The following table gives calculated values of lattice parameter a, elastic constant C33 and transverse speed of sound for 8 crystals of space group P4/mmm that contain nitrogen. All values were obtained with PET-OMat-S+D3(BJ) in UPET.

| crystal | a (Å) | C33 (GPa) | transverse speed of sound (km/s) |
|---|---|---|---|
| Sc2AlGaN4 | 3.06 | 363.6 | 5.62 |
| YSc5N6 | 3.23 | 398.6 | 5.70 |
| Sc5InN6 | 3.19 | 359.6 | 5.27 |
| Sc2AlInN4 | 3.15 | 320.4 | 5.01 |
| YSc2AlN4 | 3.23 | 393.5 | 5.51 |
| Al2GaInN4 | 3.04 | 314.0 | 4.74 |
| ScInN2 | 3.23 | 300.6 | 4.27 |
| ScAl2InN4 | 3.08 | 347.6 | 5.21 |

YSc5N6 stands at the upper end of the range, with an elastic constant C33 of 398.6 GPa, and ScInN2 at the lower end, with 300.6 GPa. A higher elastic constant C33 is, for the most part, accompanied by a higher transverse speed of sound. YSc2AlN4 departs from this trend. Its elastic constant C33 is higher than that of Sc2AlGaN4 (393.5 GPa against 363.6 GPa), yet its transverse speed of sound is lower (5.51 km/s against 5.62 km/s). The 5 crystals that contain indium have a mean elastic constant C33 of 328.4 GPa, compared with 385.2 GPa for the remainder.